Calculated mean nearest-neighbour distance and surface energy of films that contain silicon

This table contains mean nearest-neighbour distance and surface energy of 18 films that contain silicon, computed at the PET-OMAD-S level with UPET.

\begin{tabular}{lrrrr}
\hline
crystal & crystal structure & film & mean nearest-neighbour distance (Å) & surface energy (J/m²) \\
\hline
SiO2(001) & P4\_32\_12 & 8.8 Å & 1.592 & 2.01 \\
SnSiO4(010) & Cmmm & 9.7 Å & 1.847 & 1.35 \\
Si3C(11-20) & R3m & 5.1 Å & 1.981 & 1.18 \\
Ti2SiC(100) & Imm2 & 7.3 Å & 2.080 & 2.34 \\
Si2Ge5C(11-20) & P3m1 & 9.4 Å & 2.210 & 0.87 \\
CoNiSi2(001) & P2\_1 & 13.3 Å & 2.295 & 1.36 \\
ZrCo2Si2(100) & I4/mmm & 7.4 Å & 2.324 & 2.69 \\
TiSi2(100) & Fddd & 5.9 Å & 2.474 & 2.29 \\
SiGe2Pb(100) & Pmn2\_1 & 8.4 Å & 2.481 & 0.81 \\
TiSiGe(110) & F222 & 4.2 Å & 2.489 & 1.97 \\
VWSi2Ge2(110) & P4/mmm & 4.6 Å & 2.497 & 1.81 \\
ZrSi2(001) & Cmcm & 7.3 Å & 2.515 & 1.71 \\
TaSi2(11-20) & P6\_222 & 4.0 Å & 2.519 & 2.26 \\
MoSi2(001) & I4/mmm & 3.9 Å & 2.531 & 2.41 \\
HfSi(001) & Pnma & 13.1 Å & 2.551 & 2.33 \\
NbSi2(0001) & P6\_422 & 17.5 Å & 2.556 & 2.13 \\
WSiGe(100) & I4mm & 6.5 Å & 2.584 & 2.47 \\
Ba3Al2Si2(010) & Immm & 10.2 Å & 2.851 & 0.59 \\
\hline
\end{tabular}

The mean nearest-neighbour distance ranges from 1.592 Å for SiO2(001) to 2.851 Å for Ba3Al2Si2(010). Across the table, the surface energy shows no clear dependence on the mean nearest-neighbour distance. A similar mean nearest-neighbour distance, 2.474 Å for TiSi2(100) and 2.481 Å for SiGe2Pb(100), is accompanied by a clearly different surface energy: 2.29 J/m² and 0.81 J/m² respectively.